Density and volume per atom for crystals of space group I4_1/amd

For 8 crystals of space group I4_1/amd, the table shows density and volume per atom. These are results of LDA calculations run in GPAW 26.7.0. The column of mean atomic mass needs no calculation, only the formula.

<table>
<tr><th>crystal</th><th>mean atomic mass (u)</th><th>density (g/cm³)</th><th>volume per atom (Å³)</th></tr>
<tr><td>NbMo</td><td>94.43</td><td>9.87</td><td>15.89</td></tr>
<tr><td>AuO2</td><td>76.32</td><td>9.28</td><td>13.66</td></tr>
<tr><td>SiSn2</td><td>88.50</td><td>6.59</td><td>22.29</td></tr>
<tr><td>CdCu2O4</td><td>43.36</td><td>6.26</td><td>11.49</td></tr>
<tr><td>LiInO2</td><td>38.44</td><td>6.08</td><td>10.51</td></tr>
<tr><td>AlSb</td><td>74.37</td><td>5.63</td><td>21.95</td></tr>
<tr><td>LiGaO2</td><td>27.17</td><td>5.23</td><td>8.62</td></tr>
<tr><td>LiAlO2</td><td>16.48</td><td>3.56</td><td>7.68</td></tr>
</table>

- At the top of the range in density stands NbMo, with 9.87 g/cm³. At the bottom stands LiAlO2, with 3.56 g/cm³.
- The tendency is for the mean atomic mass to be higher in crystals whose density is higher.
- AuO2 and SiSn2 are an exception. The density of AuO2, 9.28 g/cm³, exceeds that of SiSn2, 6.59 g/cm³, yet the mean atomic mass of AuO2 is lower: 76.32 u against 88.50 u.
- Why is SiSn2 less dense than AuO2 when its atoms are heavier? They take up more room, at 22.29 Å³ per atom against 13.66 Å³. Density is mean atomic mass over volume per atom, and here the volume wins.